Minimum optical phonon frequency, density and mean nearest-neighbour distance for a set of crystals that contain tantalum

Calculations with PBE in VASP 6.6.1 gave the minimum optical phonon frequency, density and mean nearest-neighbour distance of 20 crystals that contain tantalum, which are listed in the table.

| crystal | min. optical phonon at Γ (cm⁻¹) | density (g/cm³) | mean nearest-neighbour distance (Å) |
|---|---|---|---|
| TaAs (WC type) | 237.12 | 12.1 | 2.6325 |
| TaMnAlRh (F-43m) | 176.63 | 10.7 | 2.6383 |
| TaNbAsP (Imm2) | 152.05 | 9.4 | 2.5627 |
| TaW2Mo (P2/m) | 142.23 | 16.3 | 2.7572 |
| TaReSi4 (C2/m) | 127.29 | 9.6 | 2.6349 |
| TaNbGe (P3m1) | 126.99 | 10.4 | 2.6505 |
| ScTaMo2 (P2/m) | 116.86 | 9.9 | 2.7675 |
| TaZn2Ru (Heusler) | 100.72 | 11.7 | 2.6718 |
| TaMoN2 (P-6m2) | 100.30 | 12.0 | 2.1993 |
| TaSe4 (P4/mcc) | 89.69 | 7.1 | 2.6140 |
| SrTaO3 (cubic perovskite) | 84.02 | 7.8 | 2.2012 |
| TaSiSnC (Pmm2) | 74.79 | 8.3 | 2.1452 |
| NaLiTaNbO6 (C2) | 67.85 | 5.0 | 2.0045 |
| Ba2ScTaO6 (Pmm2) | -83.85 | 6.8 | 2.1742 |
| ScTaPb2Se6 (Fm-3m) | -116.29 | 6.8 | 2.7605 |
| YTaO4 (Cmmm) | -128.35 | 6.8 | 2.0387 |
| Mg2ScTaO6 (Pmm2) | -189.14 | 4.4 | 1.9274 |
| BaCaYTaO6 (F-43m) | -189.29 | 6.0 | 2.2177 |
| LaTaPb2O6 (P4/mmm) | -328.66 | 8.3 | 2.2625 |
| TaNbH2O6 (R3) | -1472.14 | 6.7 | 1.5606 |

Of all entries, TaAs had the highest minimum optical phonon frequency, at 237.12 cm⁻¹, and TaNbH2O6 the lowest, at -1472.14 cm⁻¹. In most pairs of crystals, the one with the higher minimum optical phonon frequency also had the higher density. TaNbAsP and TaMoN2 did not fit this. The minimum optical phonon frequency of TaNbAsP was higher (152.05 cm⁻¹ against 100.30 cm⁻¹), but its density, 9.4 g/cm³, was lower than the 12.0 g/cm³ of TaMoN2. Since PBE usually overestimates volumes slightly, the densities it gives are usually slightly too low. In the phonon table, imaginary frequencies were written with a negative sign, and any such entry showed that the structure was unstable in this form.